# Films with (101) faces that contain nickel, calculated work function and density of states near the Fermi level

For 6 films with (101) faces that contain nickel, work function and density of states near the Fermi level were calculated with r2SCAN, using VASP. Before these calculations, each structure was relaxed with PBE.

| crystal | crystal structure | film | work function (eV) | DOS within 0.2 eV of the Fermi level (states/eV per atom) |
|---|---|---|---|---|
| Ta2Ni(101) | I4/mcm | 3.8 Å | 4.3 | 1.2 |
| NiMo(101) | P4/nmm | 10.9 Å | 4.8 | 1.1 |
| Zr2Ni(101) | I4/mcm | 10.2 Å | 3.5 | 1.1 |
| La2InNi2(101) | P4/mbm | 5.2 Å | 2.6 | 0.9 |
| NiRuSi4(101) | P4/mmm | 12.8 Å | 5.1 | 0.3 |
| KNi2S2(101) | I4/mmm | 3.7 Å | 4.3 | 0.3 |

The density of states near the Fermi level does not follow the work function in any clear way here. The largest work function belongs to NiRuSi4(101) (5.1 eV), the smallest to La2InNi2(101) (2.6 eV).